Below are 11 point defects in crystals that contain lead. Their change in volume per atom, distance to the site's neighbours and maximum gap near the Fermi level come from calculations with PBE in VASP.

```
crystal    crystal structure                      defect  change in volume (%)  mean distance to neighbours (Å)  max. gap near the Fermi level (eV)
CdPbF4                  R-3m                    14.3% Ga                   1.5                             2.36                                 3.4
PbICl                   Pnma   S-doped, cell of 24 atoms                  -3.1                             2.82                                 2.5
ScTaPb2O6               Amm2  Sb-doped, cell of 30 atoms                  -0.7                             2.05                                 2.5
PbTiO3                  P4mm                     5.56% N                  -0.7                             1.83                                 1.6
WMoPb2O8                 I-4  In-doped, cell of 24 atoms                  -1.8                             2.63                                 1.4
Na6PbO5                 I4mm                    16.7% Cd                   6.4                             2.23                                 0.9
NbAlPb2O6               Pmm2                     8.33% N                   0.6                             2.01                                 0.8
Al2SnPbO6                 R3                     16.7% P                  16.2                             2.54                                 0.7
PbSe               rock salt  Te-doped, cell of 32 atoms                   1.1                             3.20                                 0.4
Pb4SeS3                 R-3m                    6.25% Au                  -1.0                             2.94                                 0.4
CdPb3S4                 Pmmm                    8.33% Sb                   0.2                             2.85                                 0.3
```

Looking at the change in volume per atom and the maximum gap near the Fermi level together, we find no clear relation between them. Of all the crystals, Al2SnPbO6 with 16.7% P has the largest change in volume per atom (16.2 %). S-doped PbICl has the smallest change in volume per atom (-3.1 %).